This section turns to 12 crystals of two elements, whose volume per atom and density were computed with PBEsol+rVV10 as implemented in Quantum ESPRESSO and are listed in the table that follows. The mean atomic mass requires no calculation, since it is fixed by the chemical formula alone.

| crystal | volume per atom (Å³) | density (g/cm³) | mean atomic mass (u) |
|---|---|---|---|
| MgSe (zinc blende) | 25.50 | 3.36 | 52 |
| PtSe2 (CdI2 type) | 18.72 | 10.44 | 118 |
| TiAu (CsCl type) | 16.21 | 12.54 | 122 |
| SnO (P4/nmm) | 15.99 | 7.00 | 67 |
| WMo (Cmmm) | 15.30 | 15.18 | 140 |
| TaRu (P4/mmm) | 15.22 | 15.38 | 141 |
| TiMo (Cmmm) | 15.10 | 7.91 | 72 |
| TiNi (CsCl type) | 12.80 | 6.91 | 53 |
| CuPd (R-3m) | 12.79 | 11.03 | 85 |
| NiPt (P4/mmm) | 12.51 | 16.84 | 127 |
| FeO (rock salt) | 9.37 | 6.37 | 36 |
| BN (zinc blende) | 5.84 | 3.53 | 12 |

There is a general tendency for the mean atomic mass to increase along with the density: a higher density usually goes together with a higher mean atomic mass. An exception can be seen in CuPd compared with PtSe2, since CuPd has a higher density (11.03 g/cm³ as opposed to 10.44 g/cm³) but a lower mean atomic mass (85 u as opposed to 118 u). The atoms of PtSe2 are heavier than those of CuPd, yet PtSe2 is the less dense of the two. The explanation lies in the volume per atom, which amounts to 18.72 Å³ in PtSe2 as against 12.79 Å³ in CuPd. Of all the crystals listed, NiPt shows the highest density (16.84 g/cm³), while the lowest density belongs to MgSe (3.36 g/cm³).